Calculated minimum direct gaps for crystals of space group P-6m2

The table lists the minimum direct gaps of 8 crystals of space group P-6m2, calculated with MS2 in GPAW. The calculations start from structures previously relaxed with PBE+D3(BJ). The mean atomic mass is not a calculated result but follows directly from the chemical formula.

```
crystal    minimum direct gap (eV)  mean atomic mass (u)
WMoO4                          1.4                 57.30
WMoTe2Se2                      0.5                115.49
GaSe                           1.2                 74.35
W3MoS8                         1.5                 75.33
WTeSe                          0.7                130.14
MoTeSe                         0.6                100.84
WMoSe4                         1.3                 99.28
WSeS                           0.9                 98.29
```

A larger minimum direct gap is, in most cases, accompanied by a lower mean atomic mass. The trend does not hold for W3MoS8 and WMoO4. Although the minimum direct gap of W3MoS8 is larger (1.5 eV compared with 1.4 eV), its mean atomic mass is higher, at 75.33 u against 57.30 u. The minimum direct gap is largest for W3MoS8 (1.5 eV) and smallest for WMoTe2Se2 (0.5 eV).